The table lists mean nearest-neighbour distance, formation energy, band gap and density for 14 crystals that contain antimony, calculated with r2SCAN+rVV10 in VASP.

```
crystal,mean nearest-neighbour distance (Å),formation energy (eV/atom),band gap (eV),density (g/cm³)
InSb (rock salt),3.03,-0.053,0.0,7.060
MgHfSb2 (R-3m),2.92,-0.441,0.0,7.340
InGeSbTe4 (Cm),2.92,-0.190,0.0,6.311
Sb2TeSe2 (R3m),2.91,-0.236,0.5,6.057
Sb2TeSeS (R3m),2.87,-0.252,0.5,5.734
Bi3SbTe2Se2S2 (Cm),2.85,-0.363,0.3,6.830
GeBi2Sb2Se7 (P3m1),2.84,-0.320,0.4,6.578
AlBiSb2 (P-4m2),2.77,0.121,0.0,5.593
LaRu4Sb12 (Im-3),2.67,-0.423,0.0,8.243
ScGe2SbS5 (P3m1),2.62,-0.789,0.9,4.108
GaBSb2 (Aem2),2.37,0.476,0.0,6.300
Li2NbSbO6 (R-3),1.96,-2.343,3.3,5.127
MnSb2F12 (P-1),1.91,-2.632,2.4,4.457
B4SbN3 (Amm2),1.54,-0.069,0.0,2.854
```

Of all entries, LaRu4Sb12 shows the highest density (8.243 g/cm³) and B4SbN3 the lowest (2.854 g/cm³). A larger mean nearest-neighbour distance generally goes with a higher density, though not in every case. InGeSbTe4 and LaRu4Sb12 go against this tendency. InGeSbTe4 has the larger mean nearest-neighbour distance (2.92 Å against 2.67 Å), yet its density is lower: 6.311 g/cm³ against 8.243 g/cm³. Calculations like these say nothing about synthesis. Some of the crystals listed exist only on paper.